Films with (10-10) faces: calculated work function and density of states near the Fermi level

For each of 9 films with (10-10) faces, the workflow calculated the work function and density of states near the Fermi level with PBE+rVV10L, using VASP 6.6.1. The results are collected in the following table. The geometries entering the workflow had already been relaxed using PBEsol, not the method of the property calculations.

```json
[
  {"crystal": "NbN(10-10)", "crystal structure": "–", "film": "10 Å, Nb at the surface", "work function (eV)": 3.828, "DOS within 0.2 eV of the Fermi level (states/eV per atom)": 0.500},
  {"crystal": "In(10-10)", "crystal structure": "P6_3/mmc", "film": "11.4 Å", "work function (eV)": 3.918, "DOS within 0.2 eV of the Fermi level (states/eV per atom)": 0.505},
  {"crystal": "ZrN(10-10)", "crystal structure": "NiAs type", "film": "11.0 Å", "work function (eV)": 4.073, "DOS within 0.2 eV of the Fermi level (states/eV per atom)": 0.410},
  {"crystal": "TaNb3N4(10-10)", "crystal structure": "–", "film": "10 Å, Ta at the surface", "work function (eV)": 4.221, "DOS within 0.2 eV of the Fermi level (states/eV per atom)": 0.456},
  {"crystal": "AlCu(10-10)", "crystal structure": "R-3m", "film": "6.3 Å", "work function (eV)": 4.339, "DOS within 0.2 eV of the Fermi level (states/eV per atom)": 0.327},
  {"crystal": "RhB(10-10)", "crystal structure": "NiAs type", "film": "11.6 Å", "work function (eV)": 4.493, "DOS within 0.2 eV of the Fermi level (states/eV per atom)": 0.194},
  {"crystal": "WMoN2(10-10)", "crystal structure": "P-3m1", "film": "9.8 Å", "work function (eV)": 4.516, "DOS within 0.2 eV of the Fermi level (states/eV per atom)": 0.454},
  {"crystal": "Ru(10-10)", "crystal structure": "hcp", "film": "11.7 Å", "work function (eV)": 4.907, "DOS within 0.2 eV of the Fermi level (states/eV per atom)": 1.151},
  {"crystal": "SiC(10-10)", "crystal structure": "NiAs type", "film": "7.4 Å", "work function (eV)": 6.075, "DOS within 0.2 eV of the Fermi level (states/eV per atom)": 0.417}
]
```

Looking at the work function column, SiC(10-10) stands at the top with 6.075 eV, whereas NbN(10-10), at 3.828 eV, has the smallest work function of the table. Sorting the table by work function does not bring the density of states near the Fermi level into any recognisable order. The 4 crystals that contain nitrogen have a mean work function of 4.160 eV, while the remaining crystals average 4.746 eV.